For this exercise I calculated the volume per atom and density of 11 crystals with the cubic Laves structure with PBEsol, running the unnamed code, and collected the results in the table below. I did not calculate the mean atomic mass. It comes directly from the chemical formula.

| crystal | volume per atom (Å³) | mean atomic mass (u) | density (g/cm³) |
|---|---|---|---|
| ScAl2 | 17.77 | 32.97 | 3.08 |
| MgCu2 | 13.89 | 50.47 | 6.03 |
| ZrV2 | 15.92 | 64.37 | 6.71 |
| YFe2 | 15.05 | 66.87 | 7.38 |
| NbCr2 | 13.51 | 65.63 | 8.07 |
| LaNb2 | 22.11 | 108.24 | 8.13 |
| Ga2Tl | 21.74 | 114.61 | 8.75 |
| In2Au | 23.83 | 142.20 | 9.91 |
| FePt2 | 15.88 | 148.67 | 15.55 |
| PbAu2 | 20.96 | 200.38 | 15.88 |
| BiAu2 | 20.89 | 200.97 | 15.97 |

As a rule, where the density is higher, the mean atomic mass is higher too. Not every pair fits. The mean atomic mass of NbCr2 is lower than that of YFe2 (65.63 u against 66.87 u), although the density of NbCr2 is higher (8.07 g/cm³ against 7.38 g/cm³). Although the atoms of YFe2 are heavier, it is the less dense of the two. Its volume per atom is 15.05 Å³, compared with 13.51 Å³ for NbCr2, and that extra room is the whole reason. The density ranges from 3.08 g/cm³ for ScAl2 up to 15.97 g/cm³ for BiAu2.